Data set: density and mean nearest-neighbour distance of crystals that contain sodium

What follows is a table of density and mean nearest-neighbour distance for 11 crystals that contain sodium, computed with MACE at the MACE-MPA-0 level. The mean atomic mass listed here follows from the formula and is therefore independent of the calculations.

```json
[
  {"crystal": "Na3LiO2", "structure": "Ibam", "density (g/cm³)": 1.9, "mean atomic mass (u)": 17.98, "mean nearest-neighbour distance (Å)": 2.1686},
  {"crystal": "KNaS", "structure": "Pnma", "density (g/cm³)": 2.0, "mean atomic mass (u)": 31.38, "mean nearest-neighbour distance (Å)": 2.9566},
  {"crystal": "Na2TiO3", "structure": "C2/c", "density (g/cm³)": 3.4, "mean atomic mass (u)": 23.64, "mean nearest-neighbour distance (Å)": 2.0939},
  {"crystal": "NaInCuS3", "structure": "Imm2", "density (g/cm³)": 4.0, "mean atomic mass (u)": 49.59, "mean nearest-neighbour distance (Å)": 2.4160},
  {"crystal": "NaLiCdSiO4", "structure": "Pmm2", "density (g/cm³)": 4.3, "mean atomic mass (u)": 29.30, "mean nearest-neighbour distance (Å)": 1.9606},
  {"crystal": "NaSr2LaTi4O12", "structure": "P-42m", "density (g/cm³)": 5.0, "mean atomic mass (u)": 36.03, "mean nearest-neighbour distance (Å)": 2.0927},
  {"crystal": "NaBiS2", "structure": "Fdd2", "density (g/cm³)": 5.0, "mean atomic mass (u)": 74.02, "mean nearest-neighbour distance (Å)": 2.7352},
  {"crystal": "Na2Bi2S3O", "structure": "Imm2", "density (g/cm³)": 5.4, "mean atomic mass (u)": 72.01, "mean nearest-neighbour distance (Å)": 2.6131},
  {"crystal": "NaSrNbBiO6", "structure": "F-43m", "density (g/cm³)": 5.6, "mean atomic mass (u)": 50.85, "mean nearest-neighbour distance (Å)": 2.2225},
  {"crystal": "NaInCu2O4", "structure": "Amm2", "density (g/cm³)": 5.6, "mean atomic mass (u)": 41.11, "mean nearest-neighbour distance (Å)": 1.9670},
  {"crystal": "NaSr3IrO6", "structure": "R-3c", "density (g/cm³)": 6.0, "mean atomic mass (u)": 52.19, "mean nearest-neighbour distance (Å)": 2.1954}
]
```

The density is highest for NaSr3IrO6, with 6.0 g/cm³, and lowest for Na3LiO2, with 1.9 g/cm³. The mean atomic masses and densities in the table broadly rise together, so that a crystal with a higher mean atomic mass usually also has a higher density. Set against NaSrNbBiO6, NaBiS2 breaks the pattern: with 74.02 u its mean atomic mass is higher than the 50.85 u of NaSrNbBiO6, but with 5.0 g/cm³ its density is lower than the 5.6 g/cm³ of NaSrNbBiO6. Density is the mean atomic mass divided by the volume per atom, so NaBiS2 can be less dense than NaSrNbBiO6 while having heavier atoms, provided those atoms take up enough room. This is the case here, with a volume per atom of 24.54 Å³ for NaBiS2 against 15.03 Å³ for NaSrNbBiO6. The 3 crystals that contain strontium have a mean density of 5.5 g/cm³, compared with 4.0 g/cm³ for the rest.